For 16 crystals that contain magnesium I calculated the formation energy and band gap with PBEsol, using GPAW 26.7.0. The results are in the table below. The mean atomic mass column comes from the chemical formula alone.

```
crystal         structure  formation energy (eV/atom)  band gap (eV)  mean atomic mass (u)
Mg2ZrSnO6            I4/m                     -2.3549           2.20                 35.45
Mg6Te5Se             P3m1                     -0.8727           1.98                 71.90
Mg2Tl3As3            P4mm                     -0.0291           0.00                110.81
MgAg                 R-3m                     -0.1192           0.00                 66.09
MgSnSbP        I2_12_12_1                     -0.1696           0.42                 73.94
Mg14ZnSb            P-6m2                     -0.0314           0.00                 32.96
MgVSbO6                Cm                     -2.0266           1.87                 32.56
Mg2Cd3Te3Se2           Cm                     -0.6698           1.06                 92.66
MgTi4O8              R-3m                     -2.9342           0.00                 26.44
Na2Mg2SiSe           Pmm2                     -0.2925           0.00                 33.61
Mg2ZnGeS4            P4mm                     -0.9425           0.00                 39.36
MgAg2         cubic Laves                     -0.1024           0.00                 80.02
MgPbAsP               R3m                     -0.0297           0.00                 84.35
MgNb3               Pm-3n                      0.2856           0.00                 75.76
MgNb6In             P-4m2                      0.1231           0.00                 87.07
BaMgAsF            P4/nmm                     -2.0633           1.48                 63.89
```

Crystals with a higher formation energy mostly have a higher mean atomic mass as well, though not in every case. One exception is Mg14ZnSb: its formation energy is higher than that of Mg6Te5Se (-0.0314 eV/atom against -0.8727 eV/atom), yet its mean atomic mass is lower (32.96 u against 71.90 u). A further case is MgNb3 compared with Mg2Cd3Te3Se2. Its formation energy is higher (0.2856 eV/atom versus -0.6698 eV/atom), and still the mean atomic mass comes out lower for MgNb3, at 75.76 u against 92.66 u for Mg2Cd3Te3Se2. The 3 crystals that contain oxygen have a mean formation energy of -2.4386 eV/atom. The others average -0.3780 eV/atom. The highest formation energy in the table belongs to MgNb3 (0.2856 eV/atom), the lowest to MgTi4O8 (-2.9342 eV/atom).